A table of lattice parameter a and formation energy for crystals of space group Pmm2 that contain selenium

To get a feel for how such data can be read, we start from a table of 10 crystals of space group Pmm2 that contain selenium. Their lattice parameter a and formation energy were calculated with PBE+D3(BJ) in VASP. The values of mean atomic mass are not outcomes of the calculations but follow from the formula of each crystal.

| crystal | a (Å) | formation energy (eV/atom) | mean atomic mass (u) |
|---|---|---|---|
| TaWMo2Se8 | 3.32 | −0.67 | 99.04 |
| NbW3Se8 | 3.32 | −0.62 | 106.35 |
| InAuSeS | 4.20 | −0.12 | 105.71 |
| ZrTaW2Se8 | 3.39 | −0.72 | 105.97 |
| ReW3Te2Se6 | 3.34 | −0.30 | 122.23 |
| HfReWMoSe8 | 3.37 | −0.59 | 106.35 |
| TiMo3Se8 | 3.30 | −0.72 | 80.62 |
| Y2HSe2I | 3.77 | −1.59 | 77.28 |
| ReWMo2Se8 | 3.26 | −0.51 | 99.48 |
| NbWMo2Se8 | 3.32 | −0.69 | 91.70 |

If we compare the lattice parameter a with the mean atomic mass, no clear pattern appears in these data. If we separate the crystals that contain tungsten from the others, we find a mean lattice parameter a of 3.33 Å for these 7 and 3.76 Å for the remaining ones.